Table of electron affinity, band gap and ionisation energy for sheets that contain tellurium

The following table holds calculated electron affinity, band gap and ionisation energy for 7 sheets that contain tellurium. We run all calculations with r2SCAN+D3(BJ) in GPAW. We take the structures from an earlier relaxation with PBE+D3(BJ).

```
crystal	form	electron affinity (eV)	band gap (eV)	ionisation energy (eV)
Bi2Te3	parallel, Te over Bi	4.229	0.9	5.176
Bi2TeSe2	2 layers	4.702	1.0	5.681
InCuTe2	3 layers	3.981	0.6	4.569
BiSbTeSe2	single layer	4.557	1.2	5.751
Bi3SbTe6	single layer	4.183	1.2	5.393
InTe	parallel, Te over Te	3.913	1.5	5.438
Bi2Te2Se	2 layers	4.511	0.7	5.220
```

Of all crystals in the table, BiSbTeSe2 has the highest ionisation energy (5.751 eV) and InCuTe2 the lowest (4.569 eV). The table shows a tendency for ionisation energy and band gap to rise together. The tendency does not hold for Bi2TeSe2 and Bi3SbTe6. With 5.681 eV against 5.393 eV, Bi2TeSe2 has the higher ionisation energy, yet its band gap (1.0 eV) is smaller than that of Bi3SbTe6 (1.2 eV). On average, the ionisation energy comes to 5.551 eV for the 3 crystals that contain selenium and to 5.144 eV for the rest.